Below are the effective hole mass and minimum direct gap of 10 crystals that contain gallium. They were calculated with VASP, using r2SCAN+rVV10. The geometries had been relaxed with a different method, PBEsol, prior to these calculations.

| crystal | structure | hole mass (mₑ) | minimum direct gap (eV) |
|---|---|---|---|
| AlGa5Sb6 | P3m1 | 0.10 | 0.4 |
| Ga3InP4 | R3m | 0.26 | 1.5 |
| Al2Ga2InP5 | I-4m2 | 0.30 | 1.6 |
| Sc2AlGa2N5 | R3m | 0.68 | 1.8 |
| AlGa5P6 | P3m1 | 0.30 | 1.8 |
| ScGaN2 | P3m1 | 0.67 | 1.9 |
| YScGaN3 | Imm2 | 0.48 | 2.1 |
| Ga2S3 | Cc | 0.78 | 2.3 |
| NbGaO4 | I-4m2 | 1.24 | 2.5 |
| ScAl2GaN4 | Cm | 2.14 | 3.8 |

The calculated minimum direct gap was largest for ScAl2GaN4 (3.8 eV) and smallest for AlGa5Sb6 (0.4 eV). Crystals with a larger effective hole mass mostly had a larger minimum direct gap as well. One exception was Sc2AlGa2N5: its effective hole mass was larger than that of YScGaN3 (0.68 mₑ against 0.48 mₑ), yet its minimum direct gap was smaller (1.8 eV against 2.1 eV).